The lattice parameter c and volume per atom of crystals of the NiAs type from calculation

Calculated values of lattice parameter c and volume per atom for 14 crystals of the NiAs type are collected in the table. All calculations used r2SCAN+D3(BJ) and were run in GPAW 26.7.0.

```json
[
  {"crystal": "BN", "c (Å)": 3.99, "volume per atom (Å³)": 5.3},
  {"crystal": "AlN", "c (Å)": 4.83, "volume per atom (Å³)": 8.4},
  {"crystal": "GaN", "c (Å)": 5.04, "volume per atom (Å³)": 9.6},
  {"crystal": "GeC", "c (Å)": 5.16, "volume per atom (Å³)": 10.3},
  {"crystal": "ZnS", "c (Å)": 5.85, "volume per atom (Å³)": 16.1},
  {"crystal": "GaS", "c (Å)": 6.42, "volume per atom (Å³)": 17.6},
  {"crystal": "AsS", "c (Å)": 7.10, "volume per atom (Å³)": 18.3},
  {"crystal": "ZnSe", "c (Å)": 6.09, "volume per atom (Å³)": 18.6},
  {"crystal": "GaAs", "c (Å)": 6.29, "volume per atom (Å³)": 18.8},
  {"crystal": "BeTe", "c (Å)": 5.99, "volume per atom (Å³)": 18.9},
  {"crystal": "MgSe", "c (Å)": 6.38, "volume per atom (Å³)": 20.2},
  {"crystal": "GaSe", "c (Å)": 6.66, "volume per atom (Å³)": 20.3},
  {"crystal": "CdSe", "c (Å)": 6.62, "volume per atom (Å³)": 22.8},
  {"crystal": "GaTe", "c (Å)": 7.04, "volume per atom (Å³)": 24.8}
]
```

Ordered by volume per atom, the crystals fall roughly into the same order of lattice parameter c. The trend does not hold for BeTe relative to GaS. The volume per atom is larger for BeTe (18.9 Å³) than for GaS (17.6 Å³), while the lattice parameter c is smaller for BeTe (5.99 Å) than for GaS (6.42 Å). A further exception is MgSe, which has a larger volume per atom than AsS (20.2 Å³ against 18.3 Å³) but a smaller lattice parameter c (6.38 Å against 7.10 Å). The crystals BN 5.3 Å³, AlN 8.4 Å³, GaN 9.6 Å³ differ only in one element, taken from successive rows of the same group, and their volume per atom increases throughout. The volume per atom ranges from 5.3 Å³ for BN to 24.8 Å³ for GaTe. Averaged over the 3 crystals that contain nitrogen, the volume per atom is 7.8 Å³, against 18.8 Å³ for the rest.